Films with (001) faces: calculated mean nearest-neighbour distance and surface energy

The following table gives the mean nearest-neighbour distance and surface energy of 9 films with (001) faces, as calculated with PET-OMat-S in UPET 0.3.1.

| crystal | crystal structure | film | mean nearest-neighbour distance (Å) | surface energy (J/m²) |
|---|---|---|---|---|
| SiN2(001) | Pa-3 | 4.4 Å | 1.599 | 2.0 |
| MgSiO3(001) | Pnma | 9.5 Å | 1.826 | 1.3 |
| VS(001) | Pnma | 11.4 Å | 2.309 | 0.9 |
| BaCeO3(001) | Pnma | 6.2 Å | 2.255 | 0.7 |
| Ni2AsPS2(001) | P2_1 | 16.9 Å | 2.247 | 0.4 |
| MgPb(001) | C2/m | 16.1 Å | 3.186 | 0.3 |
| PdBiSb(001) | P-1 | 12.6 Å | 2.784 | 0.3 |
| InTe(001) | rock salt | 15.7 Å | 3.094 | 0.1 |
| BaMoS4(001) | I4_1/a | 8.1 Å | 2.358 | 0.1 |

Of the crystals in the table, MgPb(001) had the largest mean nearest-neighbour distance, at 3.186 Å, and SiN2(001) the smallest, at 1.599 Å. A tendency was apparent for the mean nearest-neighbour distance to be smaller in crystals whose surface energy was higher. This did not hold for VS(001) and Ni2AsPS2(001). The surface energy of VS(001), 0.9 J/m², exceeded that of Ni2AsPS2(001), 0.4 J/m², but the mean nearest-neighbour distance of VS(001) was larger, at 2.309 Å against 2.247 Å.